For 6 crystals of space group Pmm2 that contain chlorine, the mean nearest-neighbour distance, lattice parameter c and minimum optical phonon frequency listed in the table are results of calculations carried out with UPET 0.3.1 at the PET-MAD-S 1.6+D3(BJ) level.

| crystal | mean nearest-neighbour distance (Å) | c (Å) | min. optical phonon at Γ (cm⁻¹) |
|---|---|---|---|
| Cs2Ba2Br3Cl3 | 3.1668 | 8.4890 | -38 |
| Cs2Pb2Br3Cl3 | 3.0587 | 8.1930 | -46 |
| Cs2Sn2Br3Cl3 | 3.0240 | 8.0076 | -85 |
| Cs2Ca2Br3Cl3 | 2.9495 | 7.8074 | -40 |
| Al2Se2BrCl | 2.4610 | 7.4239 | 87 |
| Ti2BrN2Cl | 2.1723 | 8.0888 | 51 |

The mean nearest-neighbour distance spans the range from 2.1723 Å for Ti2BrN2Cl to 3.1668 Å for Cs2Ba2Br3Cl3. The data suggest that the mean nearest-neighbour distance is generally larger in crystals whose lattice parameter c is larger. One departure from the trend concerns Ti2BrN2Cl and Cs2Ca2Br3Cl3. Although the lattice parameter c of Ti2BrN2Cl is larger, at 8.0888 Å compared with 7.8074 Å, its mean nearest-neighbour distance is smaller, 2.1723 Å against 2.9495 Å.

In the table of phonon frequencies, negative values denote imaginary frequencies, and their presence indicates that the structure is not stable in this form.